Transverse speed of sound, shear modulus and lattice thermal conductivity at 300 K in a set of crystals that contain mercury

The table below lists transverse speed of sound, shear modulus and lattice thermal conductivity at 300 K for 9 crystals that contain mercury, calculated with PET-MAD-S 1.6 in UPET.

| crystal | transverse speed of sound (km/s) | shear modulus (GPa) | lattice thermal conductivity at 300 K (W/(m K)) |
|---|---|---|---|
| CaHgF4 (P4/mmm) | 2.238 | 32 | 2.9 |
| CaHgF4 (P4/nmm) | 2.198 | 30 | 2.3 |
| Al2HgS4 (I-4) | 2.440 | 24 | 2.7 |
| HgAl2Se4 (I-4) | 2.046 | 22 | 2.1 |
| ZnHgS2 (P3m1) | 1.825 | 20 | 1.6 |
| CdHgSeS (Pmm2) | 1.470 | 14 | 0.8 |
| Cd2HgSeS2 (I-4m2) | 1.527 | 14 | 1.2 |
| CdHgS2 (P3m1) | 1.499 | 14 | 1.5 |
| MgHg4S5 (I-4m2) | 1.449 | 14 | 1.1 |

Broadly, a higher transverse speed of sound comes with a higher lattice thermal conductivity at 300 K in this table, although the pattern is not strict. Compare Al2HgS4 and CaHgF4 (P4/mmm): transverse speed of sound 2.440 km/s and 2.238 km/s, lattice thermal conductivity at 300 K 2.7 W/(m K) and 2.9 W/(m K). Here the crystal with the higher transverse speed of sound has the lower lattice thermal conductivity at 300 K, against the trend. Among the 3 crystals that contain cadmium, the mean lattice thermal conductivity at 300 K is 1.2 W/(m K), compared with 2.1 W/(m K) for the remaining ones. The lattice thermal conductivity at 300 K is highest for CaHgF4 (P4/mmm), with 2.9 W/(m K), and lowest for CdHgSeS, with 0.8 W/(m K).